For 11 silver vacancies in crystals that contain silver, the table gives maximum shift of a host atom and outward shift of the neighbours as calculated with PET-OMat-S in UPET.

| crystal | crystal structure | defect | max. shift of a host atom (Å) | mean outward shift of neighbours (Å) |
|---|---|---|---|---|
| Na3In2Ag | Fd-3m | Ag vacancy, cell of 23 atoms | 0.04 | -0.03 |
| GaInAg9Bi | P3m1 | Ag vacancy (next to 8 Ag, 1 Bi, 1 Ga and 2 In), cell of 35 atoms | 0.26 | -0.05 |
| LiAgCl2 | Pmn2_1 | Ag vacancy, +0.5% biaxial strain in the (001) plane, cell of 31 atoms | 0.23 | 0.05 |
| NaAgCl2 | P2/m | Ag vacancy (site 2 of 2), cell of 23 atoms | 0.34 | 0.11 |
| CuAgBr2 | P-4m2 | Ag vacancy, cell of 31 atoms | 0.14 | -0.10 |
| AlAg | P3m1 | Ag vacancy (site 3 of 4), cell of 31 atoms | 0.09 | -0.04 |
| LiAg3O2 | Ibam | Ag vacancy (8-fold site), cell of 23 atoms | 0.15 | 0.10 |
| LiTa2AgO6 | R3 | Ag vacancy, cell of 39 atoms | 0.06 | 0.00 |
| InAg9AuSn | P4mm | Ag vacancy (next to 8 Ag and 4 Au), cell of 23 atoms | 0.06 | -0.04 |
| Hf2AgSb3 | P-4m2 | Ag vacancy, cell of 23 atoms | 0.11 | -0.07 |
| Cu3Ag3Sn2 | Pm | Ag vacancy (site 2 of 3), cell of 31 atoms | 0.45 | -0.09 |

No clear link between the outward shift of the neighbours and the maximum shift of a host atom can be seen here.